## The volume per atom and density of crystals that contain phosphorus

In this example, tblite and GFN1-xTB were used to calculate the volume per atom and density for 19 crystals that contain phosphorus, and the results are collected in the table below. The column with the mean atomic mass is worked out from the formula and is not an output of the calculations.

```json
[
  {"crystal": "GaAlP2 (Pmn2_1)", "volume per atom (Å³)": 21.92, "density (g/cm³)": 3.004, "mean atomic mass (u)": 40},
  {"crystal": "Al5As3P2 (Imm2)", "volume per atom (Å³)": 21.48, "density (g/cm³)": 3.259, "mean atomic mass (u)": 42},
  {"crystal": "Al8As5P3 (Cm)", "volume per atom (Å³)": 21.49, "density (g/cm³)": 3.300, "mean atomic mass (u)": 43},
  {"crystal": "Al2GaInP4 (P-4m2)", "volume per atom (Å³)": 22.73, "density (g/cm³)": 3.309, "mean atomic mass (u)": 45},
  {"crystal": "Al3Ga2SbP4 (Cm)", "volume per atom (Å³)": 22.47, "density (g/cm³)": 3.444, "mean atomic mass (u)": 47},
  {"crystal": "AlInP2 (P-4m2)", "volume per atom (Å³)": 23.75, "density (g/cm³)": 3.562, "mean atomic mass (u)": 51},
  {"crystal": "Al6SbAs3P2 (P3m1)", "volume per atom (Å³)": 22.04, "density (g/cm³)": 3.581, "mean atomic mass (u)": 48},
  {"crystal": "Al2AsP (Pmmm)", "volume per atom (Å³)": 16.82, "density (g/cm³)": 3.946, "mean atomic mass (u)": 40},
  {"crystal": "Al2In2AsP3 (Cm)", "volume per atom (Å³)": 23.67, "density (g/cm³)": 3.959, "mean atomic mass (u)": 56},
  {"crystal": "Ga3In4P7 (R3m)", "volume per atom (Å³)": 24.43, "density (g/cm³)": 4.298, "mean atomic mass (u)": 63},
  {"crystal": "Ga2AsP (Pmn2_1)", "volume per atom (Å³)": 23.20, "density (g/cm³)": 4.389, "mean atomic mass (u)": 61},
  {"crystal": "B4SbAsP2 (R3m)", "volume per atom (Å³)": 13.36, "density (g/cm³)": 4.692, "mean atomic mass (u)": 38},
  {"crystal": "GaInAsP (Pmn2_1)", "volume per atom (Å³)": 24.38, "density (g/cm³)": 4.945, "mean atomic mass (u)": 73},
  {"crystal": "Ga7Sb2As4P (R3m)", "volume per atom (Å³)": 25.20, "density (g/cm³)": 4.999, "mean atomic mass (u)": 76},
  {"crystal": "In2AsP (Ama2)", "volume per atom (Å³)": 27.24, "density (g/cm³)": 5.113, "mean atomic mass (u)": 84},
  {"crystal": "In4SbAsP2 (Cm)", "volume per atom (Å³)": 28.61, "density (g/cm³)": 5.208, "mean atomic mass (u)": 90},
  {"crystal": "In3As2P (Cmc2_1)", "volume per atom (Å³)": 27.52, "density (g/cm³)": 5.283, "mean atomic mass (u)": 88},
  {"crystal": "Ga2In5As6P (R3m)", "volume per atom (Å³)": 26.10, "density (g/cm³)": 5.426, "mean atomic mass (u)": 85},
  {"crystal": "In4SbAs2P (R3m)", "volume per atom (Å³)": 29.12, "density (g/cm³)": 5.431, "mean atomic mass (u)": 95}
]
```

Among these crystals, In4SbAs2P has the highest density (5.431 g/cm³). The lowest value, 3.004 g/cm³, is found for GaAlP2. One trend stands out: when the mean atomic mass is higher, the density is in most cases higher too.

Exceptions do occur, such as Al3Ga2SbP4 compared with B4SbAsP2. With 47 u against 38 u, Al3Ga2SbP4 has the higher mean atomic mass, but its density (3.444 g/cm³) is lower than that of B4SbAsP2 (4.692 g/cm³). How can Al3Ga2SbP4 be less dense than B4SbAsP2 when its atoms are heavier? Each atom takes up more room, 22.47 Å³ against 13.36 Å³. Since density is mean atomic mass over volume per atom, that difference in volume is what decides it. On average, the density is 3.485 g/cm³ for the 9 crystals that contain aluminium and 4.978 g/cm³ for the remaining ones. Calculations of this kind do not tell us whether all of these crystals can be made, and some of them exist only on paper.